# Table of outward shift of the neighbours and maximum shift of a host atom for point defects in crystals that contain silicon

This table collects calculated outward shift of the neighbours and maximum shift of a host atom for 8 point defects in crystals that contain silicon. All values come from PBE calculations carried out in the unnamed code.

```
crystal,crystal structure,defect,mean outward shift of neighbours (Å),max. shift of a host atom (Å)
SiGe6,C2/m,"Ge vacancy (site 1 of 6), cell of 41 atoms",-0.351,0.49
SiSn7,P3m1,"Sn vacancy (site 6 of 7), cell of 31 atoms",-0.345,0.54
SiGe3,Cm,"Ge vacancy (site 8 of 9), cell of 35 atoms",-0.248,0.45
TiCoSi,P-62m,"Co-on-Si antisite (next to 6 Co and 3 Ti), cell of 27 atoms",-0.059,0.24
NiPtSiGe,Pm,"Ge vacancy (8-fold site), cell of 31 atoms",-0.056,0.21
MoSi2,P6_222,"Si vacancy, cell of 26 atoms",-0.046,0.18
V2Mo8Si3Ge3,C2,"Ge-on-Si antisite (next to 2 Ge and 8 Mo), cell of 32 atoms",0.029,0.03
Cr2SiGeSe6,–,"Cr vacancy, sheet, cell of 29 atoms",0.232,0.25
```

On the whole, the outward shift of the neighbours is smaller where the maximum shift of a host atom is larger. The tendency does not hold for the Cr vacancy in Cr2SiGeSe6 and the Ge vacancy in NiPtSiGe. With a maximum shift of a host atom of 0.25 Å, the Cr vacancy in Cr2SiGeSe6 exceeds the Ge vacancy in NiPtSiGe (0.21 Å), while its outward shift of the neighbours of 0.232 Å is larger than the −0.056 Å of the Ge vacancy in NiPtSiGe.